### Table of minimum optical phonon frequency, lattice parameter a and bulk modulus for crystals of space group Pm that contain selenium

The minimum optical phonon frequency, lattice parameter a and bulk modulus of 9 crystals of space group Pm that contain selenium were calculated with Stillinger-Weber, using LAMMPS, and are collected in the table.

| crystal | min. optical phonon at Γ (cm⁻¹) | a (Å) | bulk modulus (GPa) |
|---|---|---|---|
| CdHg3Te2Se2 | 41.71 | 7.6561 | 46.6 |
| Cd2Hg2TeSe3 | 47.84 | 7.1475 | 49.6 |
| Hg4TeSe2S | 43.17 | 7.0698 | 52.0 |
| Hg4Se3S | 46.55 | 6.9590 | 55.4 |
| ZnCd3Se4 | 72.78 | 6.8711 | 57.1 |
| Zn7HgTe7Se | 36.92 | 7.4695 | 57.2 |
| Cd3HgSeS3 | 67.78 | 6.8065 | 60.8 |
| Zn3HgSe4 | 57.87 | 6.6651 | 64.5 |
| Zn3CdSeS3 | 84.92 | 6.4578 | 76.6 |

Of all the entries, CdHg3Te2Se2 has the largest lattice parameter a, at 7.6561 Å. The smallest is that of Zn3CdSeS3, at 6.4578 Å. Crystals with a higher minimum optical phonon frequency mostly have a smaller lattice parameter a.

ZnCd3Se4 and Zn3HgSe4 go against this: ZnCd3Se4 has the higher minimum optical phonon frequency (72.78 cm⁻¹ against 57.87 cm⁻¹), yet its lattice parameter a is larger (6.8711 Å against 6.6651 Å). The mean lattice parameter a is 7.3357 Å over the 4 crystals that contain tellurium and 6.7519 Å over the remainder.